# Density, formation energy and volume per atom of crystals that contain carbon

For 9 crystals that contain carbon, the density, formation energy and volume per atom were calculated at the PET-OMat-S level using UPET. The results are collected in the following table. Note on the columns: the mean atomic mass is obtained from the formula, not from the calculations.

| crystal | density (g/cm³) | mean atomic mass (u) | formation energy (eV/atom) | volume per atom (Å³) |
|---|---|---|---|---|
| HfTaNbC3 (Imm2) | 11.6 | 81 | -0.75 | 11.68 |
| TaNb4C5 (P-6m2) | 8.7 | 61 | -0.16 | 11.72 |
| Si3Sn2Pb2C3 (R3m) | 6.9 | 77 | 0.37 | 18.63 |
| Si5Ge2C3 (Imm2) | 3.8 | 32 | 0.13 | 13.90 |
| Ir2CS (P6_3/mmc) | 13.4 | 107 | 0.69 | 13.24 |
| Hf2CN (C2/m) | 13.1 | 96 | -1.47 | 12.12 |
| Si7C (R3m) | 2.4 | 26 | 0.21 | 17.82 |
| NbC (zinc blende) | 6.1 | 52 | 0.03 | 14.37 |
| ScCrC2 (P6_3/mmc) | 4.9 | 30 | -0.38 | 10.28 |

The volume per atom ranges from 10.28 Å³ for ScCrC2 to 18.63 Å³ for Si3Sn2Pb2C3. In general, the larger the volume per atom, the higher the formation energy, although the trend is not strict. An exception: Hf2CN has a larger volume per atom than ScCrC2 (12.12 Å³ and 10.28 Å³), but the formation energy of Hf2CN, -1.47 eV/atom, is lower than that of ScCrC2, -0.38 eV/atom. Split the table into the 3 crystals that contain silicon and the rest. The mean volume per atom is 16.78 Å³ for the first group and 12.23 Å³ for the second.